For 8 crystals of space group Ima2, the band gap and density were calculated with r2SCAN in VASP. The results follow.

```
crystal      band gap (eV)  density (g/cm³)
Sr2In2O5              1.45              5.7
Cd2TeSe               0.77              5.6
AlIn3SbAsP2           0.53              4.8
ZrHfGa                0.00              9.4
ZnSiN2                0.00              4.3
ZnSnN2                0.00              5.2
TiTaSi                0.00              9.1
FeGePb                0.00              9.8
```

The data give no clear trend of band gap with density. Sr2In2O5 and Cd2TeSe have nearly the same density, 5.7 g/cm³ and 5.6 g/cm³, but clearly different band gaps, 1.45 eV and 0.77 eV. FeGePb shows the highest density of the set, 9.8 g/cm³, and ZnSiN2 the lowest, 4.3 g/cm³.